# Computed mean nearest-neighbour distance, minimum optical phonon frequency and maximum zone-centre phonon frequency without LO shift for crystals that contain selenium

This table gives the mean nearest-neighbour distance, minimum optical phonon frequency and maximum zone-centre phonon frequency without LO shift of 10 crystals that contain selenium. All values were calculated with PBEsol using GPAW.

| crystal | structure | mean nearest-neighbour distance (Å) | min. optical phonon at Γ (cm⁻¹) | max. phonon at Γ, no LO shift (cm⁻¹) |
|---|---|---|---|---|
| NaSeCN | R3m | 1.6893 | 51.39 | 2028.8 |
| TlCu2Se2 | I4/mmm | 2.6203 | 38.70 | 203.2 |
| Sn3TeSe2 | P-3m1 | 3.0025 | 35.90 | 152.0 |
| Cd2SeS | P6_3mc | 2.5465 | 27.92 | 287.8 |
| MgHgTeSe | Pmm2 | 2.6621 | 27.54 | 272.3 |
| Cd3HgSe2S2 | P3m1 | 2.5649 | 24.39 | 284.5 |
| Cd2HgTe2Se | P3m1 | 2.7290 | 22.66 | 165.7 |
| ZrSe2 | P4_2/nmc | 2.6718 | -43.52 | 229.6 |
| SnPb2TeSe2 | Imm2 | 3.0217 | -50.19 | 129.3 |
| CdSe3C | R-3c | 2.0377 | -54.78 | 783.7 |

The mean nearest-neighbour distance ranges from 1.6893 Å for NaSeCN to 3.0217 Å for SnPb2TeSe2. Crystals with a larger mean nearest-neighbour distance tend to have a lower maximum zone-centre phonon frequency without LO shift, although the trend is not without exceptions. The tendency does not hold for MgHgTeSe and TlCu2Se2. The mean nearest-neighbour distance of MgHgTeSe is larger (2.6621 Å, against 2.6203 Å for TlCu2Se2). Its maximum zone-centre phonon frequency without LO shift is higher (272.3 cm⁻¹, against 203.2 cm⁻¹).

Following common practice, I report imaginary phonon frequencies as negative numbers in the table. Any such value indicates that the structure is not stable in this form.